# Table of minimum direct gaps for crystals that contain gallium

We calculated the minimum direct gaps of 10 crystals that contain gallium. The method was r2SCAN. The program was VASP. The results are collected in the table below. The crystal structures were relaxed before these calculations. This was done with another method, PBEsol. One column is different from the others. The mean atomic mass comes from the formula, not from the calculations.

\begin{tabular}{lrrr}
\hline
crystal & structure & mean atomic mass (u) & minimum direct gap (eV) \\
\hline
AlGa3In2Sb6 & Pmm2 & 99.7 & 0.32 \\
Ga2InSbP2 & Imm2 & 73.0 & 0.46 \\
GaInN2 & R3m & 53.1 & 0.54 \\
Al4Ga2Sb3As3 & Cm & 69.8 & 0.76 \\
Ga4InSb2P3 & Cm & 73.0 & 0.77 \\
Zn4Ga2O7 & P6\_3/mmc & 39.5 & 1.48 \\
AlGaIn2S6 & R3 & 51.9 & 1.78 \\
YZnGaO4 & R3m & 41.1 & 3.00 \\
AlGa2InO6 & Cm & 37.7 & 3.12 \\
Sc2Zn2AlGaO8 & Pm & 31.8 & 3.34 \\
\hline
\end{tabular}

There is a tendency in the table. Crystals with a higher mean atomic mass generally show a smaller minimum direct gap. It holds for most crystals, but not necessarily for all. Be careful with this trend. For Ga4InSb2P3, the mean atomic mass is 73.0 u and the minimum direct gap is 0.77 eV. For GaInN2, the mean atomic mass is 53.1 u and the minimum direct gap is 0.54 eV. Here the higher mean atomic mass comes with a minimum direct gap that is larger. The minimum direct gap is largest for Sc2Zn2AlGaO8. Its value is 3.34 eV. The minimum direct gap is smallest for AlGa3In2Sb6. Its value is 0.32 eV.